### Calculated values: density and maximum atomic spin moment of crystals that contain cobalt

Listed here are 10 crystals that contain cobalt together with their density and maximum atomic spin moment. All values were obtained from PBE calculations carried out in CP2K 2026.2.

| crystal | density (g/cm³) | max. spin moment of an atom (μB) |
|---|---|---|
| AlCoCu2 (P4mm) | 7.3 | 0.4 |
| CoO (rock salt) | 6.4 | 2.7 |
| Fe2CoAu (P4/mmm) | 11.3 | 2.9 |
| Al2CoIr (P2_1) | 9.5 | 0.7 |
| CoSi (Pmmn) | 6.4 | 0.5 |
| TiCo6Ge6 (P6/mmm) | 8.1 | 0.2 |
| VAlCoCu (P4mm) | 6.7 | 0.7 |
| TaCo2 (cubic Laves) | 13.1 | 0.0 |
| MnCo2RuPb2 (P-3m1) | 11.7 | 3.8 |
| Co2SiGe (Pmn2_1) | 7.3 | 0.4 |

At 3.8 μB, MnCo2RuPb2 has the largest maximum atomic spin moment in the table, and TaCo2, at 0.0 μB, has the smallest. The density and the maximum atomic spin moment of these crystals show no evident connection. PBE usually gives volumes slightly larger than measured, and so densities slightly too low.